### Computed band gap, lattice parameter a and maximum atomic spin moment for crystals of space group Fm-3m that contain oxygen

Calculated with r2SCAN in VASP, the band gap, lattice parameter a and maximum atomic spin moment of 6 crystals of space group Fm-3m that contain oxygen are summarized in the following table.

```
crystal    band gap (eV)   a (Å)  max. spin moment of an atom (μB)
Ba2FeMoO6          0.000  8.0693                             3.889
Sr2MnWO6           0.397  8.0500                             4.448
TaFePb2O6          1.195  8.0039                             4.148
Ba2TiRuO6          0.000  8.0022                             1.442
CoPb2TeO6          0.000  7.9601                             2.634
Sr2HfFeO6          0.000  7.8431                             1.736
```

The lattice parameter a ranges from 7.8431 Å for Sr2HfFeO6 to 8.0693 Å for Ba2FeMoO6. With few exceptions, the maximum atomic spin moment is larger where the lattice parameter a is larger. For Ba2FeMoO6 and Sr2MnWO6, the trend does not hold: the lattice parameter a is 8.0693 Å for Ba2FeMoO6 and 8.0500 Å for Sr2MnWO6, whereas the maximum atomic spin moment is 3.889 μB and 4.448 μB, respectively, so the maximum atomic spin moment of Ba2FeMoO6 is smaller. Some of these crystals exist only on paper, and calculations of this kind cannot tell whether all of them can be made.